PBE0@PBE calculations in GPAW give the electron affinity, band gap and ionisation energy shown below for 15 films that contain magnesium. Prior to these runs, each structure was relaxed with PBEsol.

```
crystal            crystal structure                     film  electron affinity (eV)  band gap (eV)  ionisation energy (eV)
MgZn3O4(010)                      Cm                    4.9 Å                   3.272           4.41                   7.683
CsMgCl3(10-10)              P6_3/mmc                    6.2 Å                   0.562           7.06                   7.627
Mg2Zn2SeS3(11-20)               P3m1                    3.9 Å                   2.707           4.72                   7.431
MgZn4S5(100)                     I-4                   17.1 Å                   3.727           3.47                   7.197
MgZnSeS(11-20)                  P3m1                    6.0 Å                   2.695           4.48                   7.173
MgCdSe2(110)                   I-42d                    6.4 Å                   3.204           3.65                   6.855
MgGeN2(010)                   Pna2_1                   16.6 Å                   2.516           4.27                   6.785
MgZnTe2(11-20)                   R3m                    4.4 Å                   2.430           4.13                   6.555
Mg2ZnO3(001)                  I4/mmm                    6.3 Å                   1.774           4.68                   6.455
MgO(110)                   rock salt                    8.9 Å                   1.992           4.39                   6.385
Mg3Zn2O5(001)                   Immm                   15.0 Å                   2.333           3.77                   6.101
Mg2CdO3(110)                  I4/mmm                    4.4 Å                   2.576           3.52                   6.093
Mg6Te5Se(10-10)                P-3m1                    3.6 Å                   3.393           1.95                   5.343
Mg2Ge(111)                         –  11 Å, Mg at the surface                   2.345           1.53                   3.877
Sr2MgH6(10-10)                 P-3m1                   18.7 Å                   0.698           3.15                   3.848
```

The band gap spans from 1.53 eV for Mg2Ge(111) to 7.06 eV for CsMgCl3(10-10). Crystals whose ionisation energy is higher tend to have a larger band gap as well. One case against the tendency is MgZn4S5(100) versus MgO(110): ionisation energy 7.197 eV against 6.385 eV, but band gap 3.47 eV against 4.39 eV, so the band gap of MgZn4S5(100) is smaller. MgZn3O4(010) and CsMgCl3(10-10) have nearly the same ionisation energy (7.683 eV, 7.627 eV) but clearly different band gaps (4.41 eV, 7.06 eV).